Mean nearest-neighbour distance, density of states near the Fermi level and band gap computed for films that contain tellurium

Calculated values of mean nearest-neighbour distance, density of states near the Fermi level and band gap for 9 films that contain tellurium follow. Method: PBEsol, program: GPAW.

```json
[
  {"crystal": "Al2GaInTe3Se(010)", "crystal structure": "Immm", "film": "8.8 Å", "mean nearest-neighbour distance (Å)": 2.817, "DOS within 0.2 eV of the Fermi level (states/eV per atom)": 0.419, "band gap (eV)": 0.000},
  {"crystal": "CsTaTe3(10-10)", "crystal structure": "P6_3/mmc", "film": "20.7 Å", "mean nearest-neighbour distance (Å)": 2.988, "DOS within 0.2 eV of the Fermi level (states/eV per atom)": 0.394, "band gap (eV)": 0.000},
  {"crystal": "AuGe2SbTe5(11-20)", "crystal structure": "P3m1", "film": "8.5 Å", "mean nearest-neighbour distance (Å)": 2.746, "DOS within 0.2 eV of the Fermi level (states/eV per atom)": 0.360, "band gap (eV)": 0.000},
  {"crystal": "GaSnTe2(110)", "crystal structure": "P4/mmm", "film": "15.2 Å", "mean nearest-neighbour distance (Å)": 2.963, "DOS within 0.2 eV of the Fermi level (states/eV per atom)": 0.486, "band gap (eV)": 0.000},
  {"crystal": "Ni3Te2Se(10-10)", "crystal structure": "–", "film": "10 Å, Se at the surface", "mean nearest-neighbour distance (Å)": 2.534, "DOS within 0.2 eV of the Fermi level (states/eV per atom)": 0.620, "band gap (eV)": 0.000},
  {"crystal": "NiTe(10-10)", "crystal structure": "NiAs type", "film": "10.3 Å", "mean nearest-neighbour distance (Å)": 2.564, "DOS within 0.2 eV of the Fermi level (states/eV per atom)": 0.587, "band gap (eV)": 0.000},
  {"crystal": "PdTe(10-10)", "crystal structure": "NiAs type", "film": "10.8 Å", "mean nearest-neighbour distance (Å)": 2.729, "DOS within 0.2 eV of the Fermi level (states/eV per atom)": 0.471, "band gap (eV)": 0.000},
  {"crystal": "Mn3Cd2Te5(110)", "crystal structure": "–", "film": "10 Å, Cd at the surface", "mean nearest-neighbour distance (Å)": 2.765, "DOS within 0.2 eV of the Fermi level (states/eV per atom)": 0.555, "band gap (eV)": 0.000},
  {"crystal": "PtTe(10-11)", "crystal structure": "R-3m", "film": "10.1 Å", "mean nearest-neighbour distance (Å)": 2.567, "DOS within 0.2 eV of the Fermi level (states/eV per atom)": 0.562, "band gap (eV)": 0.000}
]
```

The mean nearest-neighbour distance ranges from 2.534 Å for Ni3Te2Se(10-10) to 2.988 Å for CsTaTe3(10-10). Crystals with a larger mean nearest-neighbour distance mostly have a lower density of states near the Fermi level.

The trend breaks for GaSnTe2(110) and AuGe2SbTe5(11-20). Although the mean nearest-neighbour distance of GaSnTe2(110) is larger, at 2.963 Å against 2.746 Å, its density of states near the Fermi level of 0.486 states/eV per atom is higher than the 0.360 states/eV per atom of AuGe2SbTe5(11-20). The mean nearest-neighbour distance barely differs between AuGe2SbTe5(11-20) (2.746 Å) and PdTe(10-10) (2.729 Å). The density of states near the Fermi level does: 0.360 states/eV per atom against 0.471 states/eV per atom.